Below are mean nearest-neighbour distance and band gap of 9 films with (11-20) faces that contain aluminium. We calculated them with GPAW 26.7.0 at the PBE level.

```
crystal            crystal structure   film  mean nearest-neighbour distance (Å)  band gap (eV)
ZrAl(11-20)                  WC type  6.1 Å                                 2.84            0.0
TaAl(11-20)                  WC type  8.8 Å                                 2.78            0.0
Al(11-20)                        hcp  9.9 Å                                 2.78            0.0
AlCu(11-20)                     R-3m  4.2 Å                                 2.59            0.0
AlIn2SbAs2(11-20)               P3m1  4.4 Å                                 2.57            1.5
AlGa2SbAs2(11-20)               P3m1  8.3 Å                                 2.51            0.9
AlIn2AsP2(11-20)                P3m1  6.2 Å                                 2.48            0.7
LiAlS2(11-20)                    R3m  9.5 Å                                 2.23            2.1
YAlN2(11-20)                     R3m  5.1 Å                                 1.96            0.9
```

Crystals with a larger mean nearest-neighbour distance mostly have a smaller band gap. Compare AlIn2SbAs2(11-20) (mean nearest-neighbour distance 2.57 Å, band gap 1.5 eV) with AlIn2AsP2(11-20) (mean nearest-neighbour distance 2.48 Å, band gap 0.7 eV). Here the crystal with the larger mean nearest-neighbour distance has the larger band gap. Of all entries, ZrAl(11-20) has the largest mean nearest-neighbour distance, 2.84 Å. YAlN2(11-20) has the smallest one, 1.96 Å.